**Crystals that contain hafnium: minimum direct gap and effective hole mass**

For 10 crystals that contain hafnium, the table gives the minimum direct gap and effective hole mass obtained from LDA calculations in SIESTA. The crystal structures had been relaxed with PBE before these calculations. Mean atomic masses in the table follow directly from the formulas and are not results of the calculations.

```
crystal    structure  minimum direct gap (eV)  hole mass (mₑ)  mean atomic mass (u)
HfSiO4        I4_1md                      3.0            1.74                 45.10
HfSi2C3         P3m1                      1.1            2.21                 45.12
Zr3HfO8         R-3m                      3.5            0.71                 48.35
Hf2SiGeO8       Pmmm                      1.0            2.07                 48.81
ZrHfGe2O6     P4/mmm                      1.3            1.68                 51.10
KScHf2O6        Amm2                      3.5            1.77                 53.70
Hf3Ti3N8        Imm2                      0.9            0.70                 56.51
Hf3Ge3N8         P-6                      1.4            1.28                 61.82
ZrHf3O8         Cmmm                      3.5            2.23                 62.89
Hf3SnO8         Pmm2                      2.5            1.37                 65.18
```

Among these crystals, ZrHf3O8 has the largest effective hole mass, at 2.23 mₑ, while Hf3Ti3N8 has the smallest, at 0.70 mₑ. Between the effective hole mass and the minimum direct gap, no clear relation can be seen in these results. Nearly equal in effective hole mass, at 2.21 mₑ and 2.23 mₑ, HfSi2C3 and ZrHf3O8 still differ clearly in minimum direct gap, at 1.1 eV and 3.5 eV.